**Density of states near the Fermi level and defect formation energy for a set of hafnium vacancies**

Consider 17 hafnium vacancies. For each of them, density of states near the Fermi level and defect formation energy were calculated with PBE, using Quantum ESPRESSO, and the results are collected in the table.

```
crystal	crystal structure	defect	DOS within 0.4 eV of the Fermi level (states/eV per atom)	defect formation energy (eV)
Zr2HfTiN2	Amm2	Hf vacancy, cell of 23 atoms	0.630	3.27
HfCo2Si2	I4/mmm	Hf vacancy, −1.5% biaxial strain in the (001) plane, cell of 24 atoms	0.548	3.74
HfTaAlC	P-3m1	Hf vacancy, cell of 31 atoms	0.456	5.52
HfSi	Pnma	Hf vacancy, cell of 31 atoms	0.366	3.42
HfTi3N4	R-3m	Hf vacancy, cell of 31 atoms	0.363	2.10
Hf3TiN4	I4/mmm	Hf vacancy (site 1 of 2), cell of 31 atoms	0.315	2.30
Hf3TiC4	R-3m	Hf vacancy (site 2 of 2), cell of 31 atoms	0.301	9.45
ZrHfC2	R-3m	Hf vacancy, cell of 27 atoms	0.301	9.18
HfTiC2	R-3m	Hf vacancy, cell of 27 atoms	0.291	8.72
Hf2PN	R-3m	Hf vacancy, cell of 27 atoms	0.281	2.23
HfNbCN	R3m	Hf vacancy, cell of 27 atoms	0.266	3.89
Zr2HfN3	I4/mmm	Hf vacancy, cell of 29 atoms	0.264	2.11
Hf4TiN5	R-3m	Hf vacancy (site 2 of 2), cell of 29 atoms	0.254	2.09
HfC	I4/mmm	Hf vacancy, −0.8% biaxial strain in the (001) plane, cell of 31 atoms	0.250	6.98
Hf4C3N	Pm-3m	Hf vacancy (next to 6 C), cell of 31 atoms	0.247	8.10
HfWN2	P-6	Hf vacancy (6-fold site), cell of 35 atoms	0.231	4.14
Hf3CN2	I4/mmm	Hf vacancy (next to 4 C and 2 N), cell of 29 atoms	0.226	5.15
```

No clear connection between density of states near the Fermi level and defect formation energy can be read from these values.

All defects here are neutral. Their energies refer to atoms exchanged with the pure elements.